Calculated volume per atom and Fermi velocity of crystals that contain copper

I calculated the volume per atom and Fermi velocity of 10 crystals that contain copper with PBE in GPAW and list the results in the table below.

| crystal | volume per atom (Å³) | mean Fermi velocity (×10⁵ m/s) |
|---|---|---|
| Fe2NiCu (P4/mmm) | 11.731 | 3.8 |
| CuAuGe2 (P-3m1) | 18.007 | 10.0 |
| La2GaCu (P4/mmm) | 25.797 | 3.1 |
| CuAgPd2 (Heusler) | 15.261 | 3.2 |
| InCuAgPd (F-43m) | 16.559 | 10.9 |
| ZnCuO2 (P4/mmm) | 9.872 | 4.5 |
| Ti2CoCu (P4mm) | 13.936 | 2.1 |
| ZnNi2Cu (Heusler) | 11.701 | 5.7 |
| CdCuS2 (P-4m2) | 21.613 | 2.9 |
| NiCu2Pt (Cmmm) | 12.826 | 2.7 |

The Fermi velocity does not follow the volume per atom in any clear way here. Of all entries, InCuAgPd has the highest Fermi velocity (10.9 ×10⁵ m/s) and Ti2CoCu the lowest (2.1 ×10⁵ m/s).